Here I have collected maximum shift of a host atom and density of states near the Fermi level for 14 point defects in crystals that contain copper. All values were calculated with r2SCAN, using the unnamed plane-wave code.

| crystal | crystal structure | defect | max. shift of a host atom (Å) | DOS within 0.4 eV of the Fermi level (states/eV per atom) |
|---|---|---|---|---|
| LaCuAuGe2 | I-4m2 | La interstitial, cell of 26 atoms | 2.580 | 0.30 |
| Ba2LuCu3O6 | P4/mmm | Lu interstitial, cell of 49 atoms | 0.767 | 0.17 |
| Cu3Sn | P6_3/mmc | Cu-on-Sn antisite, cell of 24 atoms | 0.179 | 0.28 |
| Ba2Cu3O5 | Cmmm | O vacancy (site 3 of 3), cell of 49 atoms | 0.187 | 0.25 |
| LuCu5 | F-43m | Cu vacancy (6-fold site), cell of 23 atoms | 0.058 | 0.46 |
| TiAl2NiCu4 | Pmmm | Ni-on-Al antisite (next to 2 Al, 8 Cu and 2 Ti), cell of 32 atoms | 0.118 | 0.58 |
| Al3NiCu2 | P2/m | Al vacancy (next to 4 Cu and 4 Ni), cell of 23 atoms | 0.148 | 0.25 |
| Cu2H | R-3m | Cu vacancy, cell of 35 atoms | 0.221 | 0.16 |
| La2CuIr4Si3 | P-4m2 | Ir vacancy (site 1 of 3), cell of 29 atoms | 0.109 | 0.53 |
| CaCuO2 | P4/mmm | Ca-on-Cu antisite, cell of 32 atoms | 0.179 | 0.15 |
| MgAl2Cu | Cmcm | Mg-on-Cu antisite, cell of 32 atoms | 0.203 | 0.25 |
| CuBi | NiAs type | Cu-on-Bi antisite, cell of 32 atoms | 0.135 | 0.38 |
| CuAu5Sn6 | P-3m1 | Sn vacancy (site 3 of 3), cell of 35 atoms | 0.078 | 0.34 |
| Al4CuPt | R-3m | Al vacancy (10-fold site), cell of 23 atoms | 0.125 | 0.34 |

Crystals with a higher density of states near the Fermi level tend to have a smaller maximum shift of a host atom, though not in every case. The La interstitial in LaCuAuGe2 and the Ca-on-Cu antisite in CaCuO2 go against this tendency. The La interstitial in LaCuAuGe2 has the higher density of states near the Fermi level (0.30 states/eV per atom against 0.15 states/eV per atom), yet its maximum shift of a host atom is larger (2.580 Å against 0.179 Å). Of all entries, the La interstitial in LaCuAuGe2 shows the largest maximum shift of a host atom (2.580 Å) and the Cu vacancy in LuCu5 the smallest (0.058 Å).